### Computed defect formation energy and outward shift of the neighbours for point defects in crystals that contain phosphorus

We calculated the defect formation energy and outward shift of the neighbours of 7 point defects in crystals that contain phosphorus with PET-OMat-S, using UPET, and collect the results here.

| crystal | crystal structure | defect | defect formation energy (eV) | mean outward shift of neighbours (Å) |
|---|---|---|---|---|
| Ga4In2AsP5 | Pm | Ga-on-In antisite (next to 2 As and 2 P), cell of 24 atoms | -0.4 | -0.120 |
| AlInSbP | P3m1 | Sb-on-Al antisite, cell of 36 atoms | 1.7 | 0.226 |
| WP | WC type | P vacancy, cell of 35 atoms | 1.8 | -0.005 |
| B2PN | P3m1 | P-on-B antisite (3-fold site), cell of 36 atoms | 2.7 | 0.356 |
| Al8Sb3AsP4 | R3m | Al-on-P antisite (site 2 of 2), cell of 32 atoms | 3.3 | 0.058 |
| Al6GaP7 | R3m | P vacancy (site 3 of 7), cell of 41 atoms | 3.7 | -0.116 |
| GaAlP2 | P3m1 | Al vacancy (site 3 of 3), cell of 35 atoms | 4.8 | -0.068 |

In this table there is no clear relation between the outward shift of the neighbours and the defect formation energy. Averaged over the 3 crystals that contain gallium, the outward shift of the neighbours is -0.101 Å. For the rest of the table it is 0.159 Å. In this table, the P-on-B antisite in B2PN has the largest outward shift of the neighbours, at 0.356 Å, and the Ga-on-In antisite in Ga4In2AsP5 the smallest, at -0.120 Å.

Defects are taken as neutral, and atoms removed or added are exchanged with the pure elements.